Films with (010) faces that contain nitrogen, with calculated mean nearest-neighbour distance, band gap and electron affinity

Calculated data: mean nearest-neighbour distance, band gap and electron affinity of 8 films with (010) faces that contain nitrogen. Method: PBEsol. Program: VASP 6.6.1.

```
crystal	crystal structure	film	mean nearest-neighbour distance (Å)	band gap (eV)	electron affinity (eV)
GaInN2(010)	Cm	5.0 Å	1.935	0.635	4.75
Al2GaInN4(010)	–	12 Å, Ga at the surface	1.914	1.329	4.26
AlGa2N3(010)	Imm2	9.5 Å	1.882	2.077	3.86
GaAlN2(010)	Pmc2_1	5.4 Å	1.832	2.330	3.54
GaAl3N4(010)	Cm	6.3 Å	1.831	2.542	3.37
YSc3InN5(010)	Imm2	4.6 Å	2.176	0.998	2.76
NbNO(010)	P2_1/c	5.0 Å	1.904	0.940	2.29
KCSN(010)	–	13 Å, S at the surface	1.713	4.070	1.89
```

The band gap of KCSN(010) is 4.070 eV, the largest here. The band gap of GaInN2(010) is 0.635 eV, the smallest here. There is a tendency here. Crystals with a larger band gap usually have a smaller mean nearest-neighbour distance. An example that breaks the trend is Al2GaInN4(010), whose band gap of 1.329 eV is larger than the 0.940 eV of NbNO(010), but whose mean nearest-neighbour distance of 1.914 Å is larger than the 1.904 Å of NbNO(010). The 3 crystals that contain indium have a mean band gap of 0.987 eV. The others have a mean band gap of 2.392 eV.